Calculated values of surface energy and density of states near the Fermi level for films that contain antimony

Calculations with PBE in Quantum ESPRESSO supply the surface energy and density of states near the Fermi level of 9 films that contain antimony, and the table collects the results.

| crystal | crystal structure | film | surface energy (J/m²) | DOS within 0.2 eV of the Fermi level (states/eV per atom) |
|---|---|---|---|---|
| LuScBiSb(11-20) | R3m | 8.6 Å | 0.9 | 0.3 |
| PdPtSbI(11-20) | P3m1 | 4.2 Å | 0.3 | 0.6 |
| HfNi2Sb(10-10) | P6_3/mmc | 7.3 Å | 1.9 | 0.6 |
| SnSb(100) | I-4m2 | 15.1 Å | 0.3 | 0.5 |
| Hf3Sb(0001) | P6_3/mmc | 7.7 Å | 1.2 | 1.1 |
| ScSb(001) | rock salt | 17.7 Å | 0.5 | 0.2 |
| Mg2Sb3(11-20) | P-3m1 | 7.2 Å | 0.4 | 0.5 |
| CuAuSb2(10-10) | P-3m1 | 7.5 Å | 0.3 | 0.3 |
| YPd2Sb2(100) | P4/nmm | 6.7 Å | 0.7 | 0.4 |

The density of states near the Fermi level ranges from 0.2 states/eV per atom for ScSb(001) up to 1.1 states/eV per atom for Hf3Sb(0001), so these two crystals mark the lowest and the highest density of states near the Fermi level in the table. Knowing the density of states near the Fermi level of a crystal in this table tells us little about its surface energy, since the two are not related in any evident way.